## Crystals of four elements: computed electronic permittivity and density

We calculated electronic permittivity and density for 18 crystals of four elements with PBE+D3(BJ) in VASP 6.6.1, and the results are collected in the table below.

| crystal | structure | electronic relative permittivity | density (g/cm³) |
|---|---|---|---|
| LiS2ClO2 | Imm2 | 3.2 | 1.9 |
| Rb2CaH2Cl2 | P4/mmm | 2.5 | 2.4 |
| Al2PBrCl2 | P2/m | 3.9 | 2.5 |
| CaMgHN | I4_1md | 6.1 | 2.5 |
| MgZnH4O4 | C2/m | 3.0 | 3.3 |
| Al4TeSe2S | P3m1 | 7.2 | 3.5 |
| CaCdH4O4 | P2/m | 3.1 | 3.5 |
| V2MoSiO10 | P-4 | 5.0 | 3.7 |
| MgCdH4O4 | C2/m | 3.1 | 3.8 |
| ZrMoTeO8 | P3m1 | 3.8 | 4.0 |
| SiGeCO2 | C222_1 | 4.4 | 4.2 |
| InSbI3Cl3 | P3 | 5.1 | 4.4 |
| CdHgI2Br2 | Pmm2 | 4.9 | 5.5 |
| La3YI4O4 | I4mm | 5.0 | 5.9 |
| ZnCd2SnO4 | Amm2 | 8.0 | 7.1 |
| BiSbBr2O2 | Imma | 7.0 | 7.1 |
| Bi3SbBr4O4 | I4mm | 6.9 | 7.6 |
| YBiTeO2 | I4mm | 11.2 | 7.8 |

For electronic permittivity, the range runs from 2.5 for Rb2CaH2Cl2 up to 11.2 for YBiTeO2. In most cases a higher density goes along with a higher electronic permittivity. The trend breaks for ZrMoTeO8 and CaMgHN. With 4.0 g/cm³ against 2.5 g/cm³, the density of ZrMoTeO8 is higher, while its electronic permittivity of 3.8 is lower than the 6.1 of CaMgHN. The 3 crystals that contain bismuth have a mean electronic permittivity of 8.4, against 4.6 for the rest.